We calculated outward shift of the neighbours and maximum shift of a host atom for 7 silicon vacancies in crystals that contain germanium with CHGNet 0.3.0, using the chgnet package, and put the results in the table below.

```
crystal    crystal structure                                                           defect  mean outward shift of neighbours (Å)  max. shift of a host atom (Å)
HfSi2GeO8                I-4                       Si vacancy (site 1 of 2), cell of 23 atoms                                 0.406                           0.49
Si3GeO8                 Cmmm                       Si vacancy (site 1 of 2), cell of 23 atoms                                 0.115                           0.17
Si2GeSnO8               Cmmm                                     Si vacancy, cell of 23 atoms                                 0.114                           0.23
Si9Ge                     Cm                       Si vacancy (site 8 of 9), cell of 29 atoms                                 0.067                           0.08
WMoSi3Ge                P4mm  Si vacancy (next to 1 Ge, 4 Mo, 4 Si and 1 W), cell of 23 atoms                                -0.075                           0.37
SiGe                    P3m1                       Si vacancy (site 2 of 6), cell of 47 atoms                                -0.163                           0.19
Si4GeSnN8                 Pm                       Si vacancy (site 3 of 4), cell of 27 atoms                                -0.351                           1.60
```

Between outward shift of the neighbours and maximum shift of a host atom there's no clear relation in this table. Take the 3 crystals that contain oxygen: mean outward shift of the neighbours 0.212 Å. The others: mean outward shift of the neighbours -0.131 Å.